In the table, calculated values of the band gaps are given for 10 crystals that contain selenium. The calculations were performed with VASP 6.6.1 at the MN12-SX level. The calculations were based on structures relaxed in advance with r2SCAN. The mean atomic mass is not a result of the calculations but follows directly from the chemical formula.

```
crystal             band gap (eV)  mean atomic mass (u)
AlPSe4 (I-4)                  2.4                  62.3
Zn2BeTeSe2 (P3m1)             2.3                  70.9
AlGaCu2Se2S2 (C2)             2.2                  55.7
ZnCd2SeS2 (Imm2)              2.0                  72.2
AlGaCu2Te2Se2 (C2)            1.6                  79.6
MgZn2TeSe2 (P3m1)             1.4                  73.4
AlGaSe2 (I4/mcm)              1.2                  63.7
Cd2HgSeS2 (Imm2)              1.1                  94.8
Zn2CdTeSe2 (P3m1)             0.7                  88.1
SrBi2Se6 (P-31m)              0.0                 108.8
```

The band gap ranges from 0.0 eV for SrBi2Se6 to 2.4 eV for AlPSe4. Where the band gap is larger, the mean atomic mass is mostly lower. Not every pair fits. For ZnCd2SeS2 the band gap is 2.0 eV and the mean atomic mass is 72.2 u. For AlGaSe2 they are 1.2 eV and 63.7 u. The mean atomic mass of ZnCd2SeS2 is higher, although its band gap is larger.